**Computed formation energy and mean nearest-neighbour distance for a set of crystals of four elements**

Listed below are 10 crystals of four elements and their formation energy and mean nearest-neighbour distance, each computed in VASP with PBEsol.

| crystal | formation energy (eV/atom) | mean nearest-neighbour distance (Å) |
|---|---|---|
| TiVMnCu (P4mm) | −0.120 | 2.4922 |
| NiIr5Si3Ge3 (Imm2) | −0.250 | 2.3763 |
| Li4Zn4Sb3P (P-43m) | −0.365 | 2.5744 |
| Zr2HfTa5Si4 (Cmm2) | −0.673 | 2.6359 |
| Na2Li2AsBr (R3m) | −0.801 | 2.6894 |
| Ta3W2MoN6 (P3) | −0.864 | 2.0554 |
| TaAlSe2O2 (Cmmm) | −1.520 | 2.1447 |
| Sr2CuS2O (Immm) | −1.653 | 2.3466 |
| Mg2ZrHfO6 (P4/mmm) | −2.655 | 2.1873 |
| SrHfTi2O6 (P4/mmm) | −2.846 | 2.0524 |

The formation energies roughly follow the mean nearest-neighbour distances, with the higher formation energies found mostly among the crystals of larger mean nearest-neighbour distance. Compare Na2Li2AsBr and TiVMnCu: the mean nearest-neighbour distance is larger for Na2Li2AsBr (2.6894 Å against 2.4922 Å), whereas the formation energy of Na2Li2AsBr is lower (−0.801 eV/atom against −0.120 eV/atom). This does not follow the tendency.

Zr2HfTa5Si4 and NiIr5Si3Ge3 likewise depart from the tendency. The mean nearest-neighbour distance of Zr2HfTa5Si4 is larger (2.6359 Å versus 2.3763 Å), but its formation energy of −0.673 eV/atom is lower than the −0.250 eV/atom obtained for NiIr5Si3Ge3. A comparison of Ta3W2MoN6 and SrHfTi2O6 shows that a similar mean nearest-neighbour distance (2.0554 Å, 2.0524 Å) does not imply a similar formation energy (−0.864 eV/atom, −2.846 eV/atom). The smallest mean nearest-neighbour distance was calculated for SrHfTi2O6, 2.0524 Å, whereas Na2Li2AsBr reaches the largest mean nearest-neighbour distance in the set, 2.6894 Å.